For this report I calculated the minimum optical phonon frequency and Young's modulus of 8 crystals that contain indium, using PBE in VASP, and the results are gathered in the table below.

| crystal | structure | min. optical phonon at Γ (cm⁻¹) | Young's modulus (GPa) |
|---|---|---|---|
| InBiN2 | R-3m | −27.3 | 171 |
| AlInCu2Se4 | P-3m1 | 11.1 | 36 |
| AlInHgO4 | R3m | 35.2 | 63 |
| AlGaIn2Sb4 | P-4m2 | 40.2 | 58 |
| AlIn3SbP3 | Amm2 | 47.7 | 76 |
| ScGaInN3 | P-3m1 | 70.5 | 247 |
| ScIn3N4 | Pm-3m | 115.2 | 248 |
| YIn2N3 | Immm | 116.9 | 221 |

YIn2N3 comes out with the highest minimum optical phonon frequency in the table, 116.9 cm⁻¹, whilst InBiN2 has the lowest minimum optical phonon frequency, −27.3 cm⁻¹. In most cases a higher Young's modulus goes with a higher minimum optical phonon frequency. InBiN2 goes against this. Its Young's modulus is higher than that of AlGaIn2Sb4 (171 GPa against 58 GPa), yet its minimum optical phonon frequency is lower (−27.3 cm⁻¹ against 40.2 cm⁻¹).

Negative values in this table should be read as imaginary phonon frequencies. Where one appears, the structure is not stable in the form considered. This type of calculation does not establish that every crystal listed can be made. Some of them exist only on paper.